Here are Fermi velocity, density of states near the Fermi level and net spin moment per atom for 9 crystals of three elements. The calculations used r2SCAN+rVV10 and were carried out in VASP. Geometries were taken from an LDA relaxation done beforehand.

| crystal | mean Fermi velocity (×10⁵ m/s) | DOS within 0.2 eV of the Fermi level (states/eV per atom) | net moment per atom (μB) |
|---|---|---|---|
| ZrTa2Fe (P4/mmm) | 3.71 | 0.83 | 0.22 |
| HfTa2Fe (P4/mmm) | 4.27 | 0.75 | 0.21 |
| ScTa2Fe (P4/mmm) | 3.73 | 0.73 | 0.33 |
| Ta2MnFe (P4/mmm) | 3.96 | 0.57 | 0.21 |
| MnZn2Ni (P4/mmm) | 4.65 | 0.54 | 0.78 |
| MnNiAg2 (P4/mmm) | 4.53 | 0.45 | 1.14 |
| MnAl2Ni (P4/mmm) | 4.83 | 0.42 | 0.58 |
| MnCrGa2 (Heusler) | 4.29 | 0.42 | 1.16 |
| MnCrGe2 (Heusler) | 5.58 | 0.28 | 0.72 |

The density of states near the Fermi level ranges from 0.28 states/eV per atom for MnCrGe2 to 0.83 states/eV per atom for ZrTa2Fe. Where the density of states near the Fermi level is higher, the Fermi velocity is usually lower. MnZn2Ni and MnCrGa2 run against this tendency. The density of states near the Fermi level of MnZn2Ni is higher, at 0.54 states/eV per atom against 0.42 states/eV per atom. Yet its Fermi velocity is higher, at 4.65 ×10⁵ m/s against 4.29 ×10⁵ m/s.